The table below lists the work function, net spin moment per atom and mean nearest-neighbour distance of 11 films with (100) faces, calculated with PBEsol in Quantum ESPRESSO 7.5.

| crystal | crystal structure | film | work function (eV) | net moment per atom (μB) | mean nearest-neighbour distance (Å) |
|---|---|---|---|---|---|
| MnAs(100) | Pnma | 8.1 Å | 4.897 | 1.35 | 2.410 |
| VNi4Si2Ge(100) | – | 9 Å, V at the surface | 4.208 | 0.25 | 2.318 |
| MnCuAs(100) | P4/nmm | 3.5 Å | 4.319 | 1.10 | 2.431 |
| TiVO4(100) | Cmmm | 9.7 Å | 5.911 | 0.17 | 1.852 |
| FeCo(100) | Cmmm | 7.0 Å | 4.177 | 2.27 | 2.365 |
| MnCoB2(100) | Pmn2_1 | 9.0 Å | 5.095 | 0.51 | 1.933 |
| FeCoB2(100) | Pmn2_1 | 6.0 Å | 5.159 | 0.30 | 1.917 |
| CaCoNiP2(100) | I-4m2 | 7.7 Å | 3.980 | 0.00 | 2.305 |
| Li2CrF6(100) | P4_2/mnm | 6.9 Å | 7.790 | 0.22 | 1.793 |
| MnFe6(100) | C2/m | 4.4 Å | 4.358 | 2.38 | 2.378 |
| MnAlGe(100) | P4/nmm | 3.8 Å | 4.532 | 1.00 | 2.498 |

- The largest net spin moment per atom in the table belongs to MnFe6(100), with 2.38 μB. At the other end of the range lies CaCoNiP2(100), with 0.00 μB.
- On the whole, a larger net spin moment per atom is accompanied by a larger mean nearest-neighbour distance.
- FeCo(100) and MnAlGe(100) go against this tendency. FeCo(100) has the larger net spin moment per atom of the two (2.27 μB against 1.00 μB). Yet its mean nearest-neighbour distance is smaller: 2.365 Å against 2.498 Å.
- Crystals that contain iron, 3 in number, show a mean net spin moment per atom of 1.65 μB, while the others show 0.58 μB.